Below are calculated distance to the site's neighbours and substitution energy for 14 iodine-doped crystals. The values come from PET-OMat-S calculations run in UPET 0.3.1.

```
crystal	crystal structure	defect	mean distance to neighbours (Å)	substitution energy (eV)
Zn3SeS2	P3m1	I-doped, cell of 48 atoms	2.7757	1.12
Mo3Se4	R-3	I-doped, cell of 28 atoms	2.8053	0.10
Pt3Te4	R-3m	I-doped, cell of 28 atoms	2.8194	0.53
GaSe	–	I-doped, sheet, cell of 36 atoms	2.8325	0.76
CdCu2SnTe2Se2	Fmm2	I-doped, cell of 32 atoms	2.8933	0.16
TiTeSe	–	I-doped, sheet, cell of 36 atoms	2.8957	-0.28
ScSe	I4/mmm	I-doped, −1.6% biaxial strain in the (001) plane, cell of 32 atoms	2.9499	2.57
ZrTe	NiAs type	I-doped, cell of 36 atoms	3.0010	1.15
MgTe	wurtzite	I-doped, cell of 36 atoms	3.0518	0.64
Cd2TeSe	R3m	I-doped, cell of 28 atoms	3.1428	0.33
LaSe	rock salt	I-doped, cell of 32 atoms	3.1973	2.00
AgSbTeSe	P3m1	I-doped, −2% biaxial strain in the (0001) plane, cell of 36 atoms	3.2232	0.15
Bi2Sb2As2Te7Se2	–	I-doped, sheet, cell of 30 atoms	3.2971	0.11
BiSbTe2Se	–	I-doped, sheet, cell of 20 atoms	3.3154	0.09
```

I-doped BiSbTe2Se marks the upper end of the distance to the site's neighbours range with 3.3154 Å, and I-doped Zn3SeS2 the lower end with 2.7757 Å. No systematic dependence of the distance to the site's neighbours on the substitution energy is apparent. The 3 crystals that contain antimony have a mean distance to the site's neighbours of 3.2786 Å. For the others, the mean is 2.9422 Å.